Calculations with PBEsol, carried out in VASP 6.6.1, provided the mean nearest-neighbour distance, density and formation energy of the 12 crystals of space group P3m1 that contain oxygen given in the table. The mean atomic mass depends only on the chemical formula and is therefore not a result of the calculations.

```
crystal       mean nearest-neighbour distance (Å)  mean atomic mass (u)  density (g/cm³)  formation energy (eV/atom)
Ba3SrTaNbO9                                 2.169                 61.16              6.6                       −3.04
AgSbSeO                                     2.364                 81.15              6.8                       −0.19
TiHgCO                                      1.939                 69.12              7.7                       −0.51
Zn2CdHg3O6                                  2.071                 78.41              8.6                       −0.73
La2YSc3O9                                   2.211                 43.04              5.5                       −3.45
ZnHgSeO                                     2.234                 90.23              8.0                       −0.41
Zn2Co2TeSeO2                                2.083                 60.90              6.1                       −0.29
InCuO2                                      2.060                 52.59              6.4                       −0.91
CaZnCd2O4                                   2.110                 49.28              5.3                       −1.57
MgCd3Sn2O6                                  2.163                 57.91              5.9                       −1.23
ZrHfTiO6                                    2.105                 45.95              7.5                       −3.34
ScAgO2                                      2.008                 46.21              5.1                       −1.95
```

The formation energy ranges from −3.45 eV/atom for La2YSc3O9 to −0.19 eV/atom for AgSbSeO. The mean atomic masses and formation energies in the table are broadly correlated: crystals with a higher mean atomic mass mostly show a higher formation energy. An exception to this trend is Ba3SrTaNbO9: its mean atomic mass is higher than that of InCuO2 (61.16 u vs 52.59 u), yet its formation energy is lower (−3.04 eV/atom vs −0.91 eV/atom). For Ba3SrTaNbO9 and Zn2Co2TeSeO2, nearly identical mean atomic masses (61.16 u vs 60.90 u) are accompanied by distinctly different formation energies (−3.04 eV/atom vs −0.29 eV/atom). Calculations of this kind do not show whether all of these crystals can be made, and some of them exist only on paper.